### Calculated density and volume per atom of crystals that contain indium

Calculations with rSCAN in GPAW 26.7.0 give the density and volume per atom of the 8 crystals that contain indium shown in the table. Mean atomic masses derive from the formulas, not from the calculations.

| crystal | mean atomic mass (u) | density (g/cm³) | volume per atom (Å³) |
|---|---|---|---|
| AlIn2As3 (I-4m2) | 80 | 5.05 | 26.4 |
| In4Sb2AsP (P3m1) | 101 | 5.42 | 31.0 |
| Ga3InSb4 (P-43m) | 101 | 5.55 | 30.3 |
| In3P2N (P3m1) | 70 | 5.27 | 22.1 |
| ScInCu2 (Heusler) | 72 | 7.39 | 16.1 |
| AlInAs2 (P3m1) | 73 | 4.75 | 25.5 |
| Ga2In2Sb2AsP (Pm) | 90 | 5.34 | 27.9 |
| InAs (zinc blende) | 95 | 5.54 | 28.4 |

The volume per atom ranges from 16.1 Å³ for ScInCu2 to 31.0 Å³ for In4Sb2AsP. Crystals with a higher mean atomic mass generally have a larger volume per atom.

Although the mean atomic mass of ScInCu2 is higher than that of In3P2N (72 u against 70 u), its volume per atom is smaller (16.1 Å³ against 22.1 Å³). The mean atomic mass of ScInCu2 (72 u) is close to that of AlInAs2 (73 u), while the volume per atom is 16.1 Å³ and 25.5 Å³ respectively. Crystals that contain antimony, 3 in number, average a volume per atom of 29.7 Å³, the others 23.7 Å³.